### Table of maximum atomic spin moment and maximum gap near the Fermi level for arsenic-doped crystals

Here are 9 arsenic-doped crystals with their maximum atomic spin moment and maximum gap near the Fermi level. The values come from HSE06 calculations run in VASP. The crystal structures were relaxed with r2SCAN beforehand.

```
crystal,crystal structure,defect,max. spin moment of an atom (μB),max. gap near the Fermi level (eV)
MnCN2,R-3m,"As-doped, cell of 32 atoms",4.55,2.536
SrO,rock salt,"As-doped, cell of 32 atoms",0.36,2.874
ZnS,P6_3mc,"As-doped, cell of 48 atoms",0.34,1.387
CsLaS2,R-3m,"As-doped, cell of 28 atoms",0.34,1.278
Sn2SeO3,R-3m,"As-doped, cell of 24 atoms",0.33,0.861
Mg2CdSe3,Cc,"As-doped, cell of 36 atoms",0.33,1.313
CaTe2,Pa-3,"As-doped, cell of 24 atoms",0.31,1.210
ZnTe,zinc blende,"As-doped, cell of 54 atoms",0.23,1.237
Sr3SiO,Pnma,"As-doped, cell of 40 atoms",0.02,0.546
```

As-doped MnCN2 has the largest maximum atomic spin moment in the table at 4.55 μB, and As-doped Sr3SiO the smallest at 0.02 μB. Crystals with a larger maximum atomic spin moment mostly have a larger maximum gap near the Fermi level as well, though not in every case. Compare As-doped Sn2SeO3 and As-doped ZnTe: As-doped Sn2SeO3 has a maximum atomic spin moment of 0.33 μB and As-doped ZnTe one of 0.23 μB, so As-doped Sn2SeO3 has the larger maximum atomic spin moment. Its maximum gap near the Fermi level is smaller, though: 0.861 eV for As-doped Sn2SeO3, 1.237 eV for As-doped ZnTe.